### Electronic permittivity, static permittivity, minimum optical phonon frequency and volume per atom, computed for crystals of space group Pmc2_1

The following table gives electronic permittivity, static permittivity, minimum optical phonon frequency and volume per atom for 11 crystals of space group Pmc2_1, as calculated by the unnamed code at the PBEsol level.

```
crystal  electronic relative permittivity  static relative permittivity  min. optical phonon at Γ (cm⁻¹)  volume per atom (Å³)
GaAlN2                               5.16                           9.5                            140.1                10.917
CaF2                                 2.31                           8.7                            105.8                13.950
MgZnO2                               3.76                           7.6                             95.6                11.828
ZnBeS2                               5.75                           8.2                             79.5                16.555
GaAlP2                               9.41                          11.5                             73.6                20.297
AlInP2                               9.44                          11.9                             52.6                22.733
MgZnSe2                              5.87                           8.6                             47.4                24.244
ZnBeTe2                              8.15                           9.9                             46.2                24.820
WSnO5                                3.88                           8.7                             37.2                15.990
MgCdTe2                              6.84                           9.4                             27.1                33.774
CdPbTe2                              9.69                          13.4                             12.0                38.303
```

The data show a general tendency for volume per atom to fall as minimum optical phonon frequency rises. AlInP2 and WSnO5 do not follow this tendency. The minimum optical phonon frequency of AlInP2 is higher (52.6 cm⁻¹ vs. 37.2 cm⁻¹), yet its volume per atom is larger than that of WSnO5 (22.733 Å³ vs. 15.990 Å³).

For the 3 entries that contain tellurium, the mean volume per atom is 32.299 Å³. It is 17.064 Å³ for all other entries. Volume per atom: maximum 38.303 Å³ for CdPbTe2, minimum 10.917 Å³ for GaAlN2.